**Point defects in crystals that contain cadmium, with computed maximum gap near the Fermi level and change in volume per atom**

Listed below are the maximum gap near the Fermi level and change in volume per atom of 12 point defects in crystals that contain cadmium. None of the values is taken from experiment: each was calculated with PBE, with the unnamed code used for the runs.

```
crystal,crystal structure,defect,max. gap near the Fermi level (eV),change in volume (%)
CdS,I-4m2,"25% Mn, +2% biaxial strain in the (001) plane",0.4,-4.06
Zn2Cd2SeS3,P3m1,"N-doped, cell of 32 atoms",0.8,-3.31
Cd2SnO4,Pbam,"Al-doped, cell of 28 atoms",0.3,-1.76
GaInCdSe4,I-4,"Zn-doped, cell of 35 atoms",1.1,-0.43
ZnCdTe2,R3m,14.3% Al,0.7,-0.27
Zn6CdO7,C2/m,7.14% N,0.2,0.09
Zn2CdTe3,P3m1,"Au-doped, cell of 24 atoms",0.5,0.19
CdTe,wurtzite,"Cl-doped, cell of 36 atoms",0.6,0.32
MgZn3Cd2O6,Cm,"In-doped, cell of 36 atoms",0.4,0.35
Mg2ZnCdTe4,P1,"Al-doped, cell of 32 atoms",1.2,0.93
Cd2TeSe,P-4m2,"In-doped, cell of 32 atoms",0.2,1.07
Ca2CdHgS4,P3m1,"Cl-doped, cell of 32 atoms",0.6,1.91
```

The largest change in volume per atom in the table is found for Cl-doped Ca2CdHgS4, at 1.91 %, and the smallest change in volume per atom for CdS with 25% Mn, at -4.06 %. If the crystals are sorted by maximum gap near the Fermi level, the values of change in volume per atom show no recognisable trend.